Volume per atom and lattice parameter c of crystals of space group P-6m2 that contain hydrogen

The table lists the volume per atom and lattice parameter c of 6 crystals of space group P-6m2 that contain hydrogen, calculated with rev-vdW-DF2 in VASP.

| crystal | volume per atom (Å³) | c (Å) |
|---|---|---|
| MgInH2N | 18.881 | 9.175 |
| WPH | 11.317 | 8.446 |
| CaInH2N | 20.168 | 9.292 |
| InPbH2N | 18.753 | 8.618 |
| BaInH2N | 22.020 | 9.324 |
| InCdH2N | 15.846 | 7.490 |

Crystals with a larger volume per atom mostly had a larger lattice parameter c as well. Against this tendency, the lattice parameter c of InCdH2N (7.490 Å) was smaller than that of WPH (8.446 Å), even though its volume per atom was larger (15.846 Å³ against 11.317 Å³).